What follows is a table of 8 crystals of space group P-4m2, each given with its lattice parameter a, minimum direct gap and effective electron mass. None of these figures was measured: they come from calculations with MS2, carried out in VASP.

```
crystal  a (Å)  minimum direct gap (eV)  electron mass (mₑ)
InBN2    2.907                     0.86                 0.2
CdZnS2   3.951                     1.79                 0.2
GaInP2   3.986                     1.46                 0.1
ZnCdSe2  4.130                     1.14                 0.1
CdHgS2   4.182                     0.52                 0.1
CdPbS2   4.343                     1.57                 0.4
ZnCdTe2  4.446                     1.17                 0.1
CdPbSe2  4.506                     1.29                 0.3
```

- The largest lattice parameter a in the table belongs to CdPbSe2 (4.506 Å), the smallest to InBN2 (2.907 Å).
- In this table, the lattice parameter a and the effective electron mass show no clear relation to each other.
- Similar lattice parameters a of 4.446 Å and 4.506 Å conceal a clear difference in effective electron mass between ZnCdTe2 and CdPbSe2: 0.1 mₑ compared with 0.3 mₑ.